## Table of band gap and ionisation energy for films that contain oxygen

Listed here are band gap and ionisation energy for 8 films that contain oxygen. The values were obtained from calculations with vdW-DF-C09 in SIESTA. The calculations were performed on structures relaxed in advance with PBE.

```
crystal,crystal structure,film,band gap (eV),ionisation energy (eV)
BaFe2P2O8(100),P-1,8.1 Å,0.308,4.56
Cu2O(111),Pn-3m,7.5 Å,0.583,4.96
MgZnCdO3(11-20),P3m1,10.1 Å,1.129,5.42
ScInO3(100),C2/m,5.8 Å,1.777,5.99
TiWO5(100),Pmn2_1,7.6 Å,2.099,6.79
ZrTiO4(001),P2/c,7.7 Å,2.407,6.02
LaTaO4(010),Cmc2_1,7.5 Å,3.178,6.30
ZrHfO4(100),I-4m2,6.0 Å,3.511,6.40
```

Of the listed crystals, TiWO5(100) has the highest ionisation energy, at 6.79 eV, and BaFe2P2O8(100) the lowest, at 4.56 eV. Crystals with a higher ionisation energy mostly have a larger band gap as well. An exception is seen for TiWO5(100) and LaTaO4(010): TiWO5(100) has the higher ionisation energy of the two (6.79 eV against 6.30 eV), yet its band gap is smaller (2.099 eV against 3.178 eV).